## Survey of formation energy and density of states near the Fermi level across crystals that contain niobium

Calculations with r2SCAN in GPAW give the formation energy and density of states near the Fermi level of 17 crystals that contain niobium. The table collects the results. Unlike the other columns, the mean atomic mass requires no calculation. The formula determines it.

```
crystal    structure  formation energy (eV/atom)  mean atomic mass (u)  DOS within 0.2 eV of the Fermi level (states/eV per atom)
Ta2NbCN2        Amm2                       -1.05                 82.47                                                       0.22
BaSrNb2O6     P4/mmm                       -3.10                 50.68                                                       0.26
Nb2AlCN2        I4mm                       -0.96                 42.14                                                       0.27
TiNbVSi6          P2                       -0.49                 40.03                                                       0.28
NbMoN2          P3m1                       -0.86                 54.22                                                       0.31
Ta3Nb3C2N         P3                       -0.80                 95.51                                                       0.32
NbMoN2          Imm2                       -0.90                 54.22                                                       0.36
TiNb2MoN4       P3m1                       -1.15                 48.21                                                       0.37
TiNbAl4         Amm2                       -0.45                 41.45                                                       0.38
Hf2NbSiC4       P3m1                       -0.20                 65.75                                                       0.41
NbWMoC3         P3m1                       -0.14                 68.12                                                       0.41
NbSiC2           R3m                        0.02                 36.25                                                       0.45
Nb3Al5          Pmmm                       -0.37                 51.70                                                       0.49
NbCrC         P4/nmm                       -0.36                 52.30                                                       0.53
TiNbMo4         P2/m                       -0.10                 87.43                                                       0.76
TaNbW           Amm2                       -0.04                152.57                                                       0.94
Ti3NbMo4      P4/mmm                       -0.05                 77.54                                                       1.37
```

The density of states near the Fermi level reaches its maximum for Ti3NbMo4 and its minimum for Ta2NbCN2. The two values are 1.37 states/eV per atom and 0.22 states/eV per atom. A trend is visible. Crystals with a higher density of states near the Fermi level mostly show a higher formation energy. Compare TiNb2MoN4 and TiNbVSi6. The density of states near the Fermi level of TiNb2MoN4 is higher, at 0.37 states/eV per atom against 0.28 states/eV per atom. Yet its formation energy is lower: -1.15 eV/atom against -0.49 eV/atom. TiNbMo4 and NbSiC2 also run against the tendency. With 0.76 states/eV per atom, the density of states near the Fermi level of TiNbMo4 is higher than the 0.45 states/eV per atom of NbSiC2. The formation energy of TiNbMo4, at -0.10 eV/atom, is lower than that of NbSiC2, at 0.02 eV/atom. The mean density of states near the Fermi level is 0.31 states/eV per atom among the 6 crystals that contain nitrogen. It is 0.57 states/eV per atom among all other entries.